# Crystals that contain tellurium and their calculated minimum optical phonon frequencies

For 6 crystals that contain tellurium, I calculated the minimum optical phonon frequencies with PBEsol, using the unnamed code. The values are collected below. Unlike the other columns, the mean atomic mass is taken from the formula rather than from any calculation.

| crystal | structure | min. optical phonon at Γ (cm⁻¹) | mean atomic mass (u) |
|---|---|---|---|
| CdCu2GeTe4 | I-42m | 41.38 | 102.8 |
| Na2Au2TeSe | P4mm | -67.13 | 107.7 |
| HgTe4S | Pmmn | -43.90 | 123.8 |
| ZnAu2GeTe4 | I-4 | 23.83 | 130.3 |
| Hg2TeSe | P3m1 | 17.87 | 151.9 |
| HgPb3Te3S | Pmm2 | 22.57 | 154.6 |

I see no clear relation between the mean atomic mass and the minimum optical phonon frequency in this table. Of the crystals listed, CdCu2GeTe4 has the highest minimum optical phonon frequency, at 41.38 cm⁻¹, while Na2Au2TeSe has the lowest, at -67.13 cm⁻¹.

In the table above, negative phonon frequencies denote imaginary frequencies. An imaginary frequency indicates that the structure is not stable in this form.